Here we compare 13 sheets that contain germanium. For each, the table gives the band gap, mean nearest-neighbour distance and energy above the bulk. These were calculated with PBE+D3(BJ), using VASP 6.6.1.

| crystal | form | band gap (eV) | mean nearest-neighbour distance (Å) | energy above the bulk (J/m²) |
|---|---|---|---|---|
| LaYGeI2 | 3 layers | 0.0 | 3.0574 | 0.259 |
| GeBi2I2 | single layer | 0.0 | 3.0602 | 0.265 |
| GaGeTe | 2 layers | 0.5 | 2.5209 | 0.316 |
| GeSnS4 | 3 layers | 0.9 | 2.4616 | 0.346 |
| GaTlGe2Te2 | single layer | 0.0 | 2.6127 | 0.355 |
| GeSn2Se4S2 | 2 layers | 0.3 | 2.5836 | 0.370 |
| GeSn3Se7S | 2 layers | 0.3 | 2.6303 | 0.373 |
| Ge2CO2 | 5 layers | 1.5 | 1.8463 | 0.382 |
| Zn2GeP2Cl2 | single layer | 1.2 | 2.2841 | 0.387 |
| Si3GeC2O4 | 2 layers | 1.7 | 1.7298 | 0.401 |
| GeSnSb4Se8 | 2 layers | 0.0 | 2.7776 | 0.445 |
| GeSnSb4Te8 | 2 layers | 0.0 | 2.9749 | 0.520 |
| VGeBC | 4 layers | 0.0 | 1.9547 | 0.705 |

Look at the band gap and the mean nearest-neighbour distance side by side. Where the band gap is larger, the mean nearest-neighbour distance is mostly smaller. Compare GeSn2Se4S2 with VGeBC. The band gap of GeSn2Se4S2 is larger, 0.3 eV against 0.0 eV. But the mean nearest-neighbour distance of GeSn2Se4S2 is larger, 2.5836 Å against 1.9547 Å.